# Formation energy, density, lattice parameter c and mean nearest-neighbour distance, computed for crystals of space group P4mm that contain oxygen

Values of formation energy, density, lattice parameter c and mean nearest-neighbour distance for 10 crystals of space group P4mm that contain oxygen are given below. They were computed with VASP using HSE06.

| crystal | formation energy (eV/atom) | density (g/cm³) | c (Å) | mean nearest-neighbour distance (Å) |
|---|---|---|---|---|
| BaTiO3 | -3.280 | 6.0 | 4.113 | 2.074 |
| KNbO3 | -2.650 | 4.6 | 4.127 | 2.079 |
| NaNbO3 | -2.633 | 4.4 | 4.055 | 2.020 |
| CsNbO3 | -2.578 | 5.0 | 6.220 | 2.108 |
| SrTaNO2 | -2.485 | 7.8 | 4.276 | 2.080 |
| BaTaNO2 | -2.469 | 8.5 | 4.332 | 2.117 |
| CaTaNO2 | -2.441 | 6.6 | 4.497 | 2.020 |
| SrNbNO2 | -2.418 | 5.4 | 4.571 | 2.040 |
| BaNbNO2 | -2.410 | 6.3 | 4.500 | 2.089 |
| CaNbNO2 | -2.384 | 4.4 | 4.696 | 1.996 |

The data show a general tendency for formation energy to increase as lattice parameter c increases. The tendency does not hold for CsNbO3 compared with CaTaNO2. Although CsNbO3 has the larger lattice parameter c (6.220 Å, against 4.497 Å for CaTaNO2), its formation energy of -2.578 eV/atom is lower than the -2.441 eV/atom of CaTaNO2.